Crystals that contain niobium: minimum optical phonon frequency, transverse speed of sound, longitudinal speed of sound and shear modulus

For 18 crystals that contain niobium, I calculated the minimum optical phonon frequency, transverse speed of sound, longitudinal speed of sound and shear modulus with PET-OMat-S in UPET 0.3.1. The results are in the table below.

```
crystal           structure  min. optical phonon at Γ (cm⁻¹)  transverse speed of sound (km/s)  longitudinal speed of sound (km/s)  shear modulus (GPa)
Zr2Nb2WC5              R-3m                             59.5                              4.35                                7.47                  163
Ta4Nb3C7                R3m                             63.8                              3.86                                6.81                  170
ZrNbMoC2                R3m                            118.1                              3.72                                6.77                  105
YNbCS                   R3m                            153.9                              3.70                                6.48                   81
TaNbO4               I4_1md                             77.4                              3.68                                6.99                  104
TiNb3N4                R-3m                             90.3                              3.62                                7.38                   98
Hf3Nb3CN5              P3m1                             67.7                              3.51                                6.38                  133
NbVO5                    Cc                            117.0                              3.48                                6.20                   54
TaNb5C6                Amm2                             71.3                              3.17                                6.70                   85
Hf4NbN5                Immm                             79.5                              3.14                                5.81                  124
TaNbAs2                Imm2                            130.9                              3.02                                5.40                   91
NbMo2                P4/mmm                             92.2                              2.91                                5.91                   81
NbZnNi2              P4/mmm                            143.4                              2.86                                5.49                   71
NbCoSi2              P4/mmm                           -109.6                              2.77                                6.11                   49
Ba2LaNbO6             Fm-3m                           -133.2                              2.72                                5.49                   44
NbPbO3     cubic perovskite                             35.5                              2.70                                5.55                   61
HfTaNbN3               P3m1                             89.2                              2.61                                5.72                   83
NbSi3Ge3C               R3m                             37.4                              2.02                                4.79                   18
```

At 7.47 km/s, the longitudinal speed of sound of Zr2Nb2WC5 is the highest in the table. That of NbSi3Ge3C, at 4.79 km/s, is the lowest. The transverse speed of sound and the longitudinal speed of sound tend to rise together: crystals with a higher transverse speed of sound mostly show a higher longitudinal speed of sound. This does not hold for TaNbAs2 and HfTaNbN3. The transverse speed of sound of TaNbAs2 is higher, at 3.02 km/s against 2.61 km/s, but its longitudinal speed of sound is lower, at 5.40 km/s against 5.72 km/s. Where the table gives a phonon frequency below zero, this represents an imaginary frequency. The corresponding structure is therefore not stable in this form.